With r2SCAN in VASP, we calculate the maximum atomic spin moment and gap between filled and empty levels of 13 point defects in crystals that contain oxygen and list them below. All structures here are relaxed beforehand with PBEsol.

| crystal | crystal structure | defect | max. spin moment of an atom (μB) | gap between filled and empty levels (eV) |
|---|---|---|---|---|
| NiCO3 | R-3c | Ni vacancy, cell of 39 atoms | 1.706 | 0.038 |
| LuScTa2O8 | P2 | Ir-doped, cell of 24 atoms | 1.148 | 0.181 |
| TiSnO4 | Cmmm | V-doped, cell of 24 atoms | 0.982 | 0.858 |
| Al2CuO4 | Imma | Al vacancy (4-fold site), cell of 27 atoms | 0.899 | 0.000 |
| SiO2 | C222_1 | Si vacancy, cell of 35 atoms | 0.764 | 1.217 |
| Mg3Al2O6 | R3m | 16.7% N | 0.693 | 0.000 |
| GeSnO4 | Pmn2_1 | Sn vacancy, cell of 23 atoms | 0.647 | 0.000 |
| MgCdSn2O6 | R3 | 16.7% N | 0.573 | 0.956 |
| MgZnSi2O6 | R3 | F interstitial, cell of 41 atoms | 0.547 | 2.285 |
| ScAlGa2O6 | R3 | Sn-doped, cell of 40 atoms | 0.313 | 0.000 |
| AlGaCu2O4 | P-3m1 | Ga vacancy, cell of 31 atoms | 0.235 | 0.000 |
| LuH3O3 | P6_3 | Zr-doped, cell of 28 atoms | 0.056 | 0.194 |
| Zr3SiO8 | P-43m | Ga-doped, cell of 48 atoms | 0.047 | 0.000 |

If we take the 3 crystals that contain silicon, their gap between filled and empty levels averages 1.167 eV. The rest average 0.223 eV. We see no clear link between the maximum atomic spin moment and the gap between filled and empty levels here.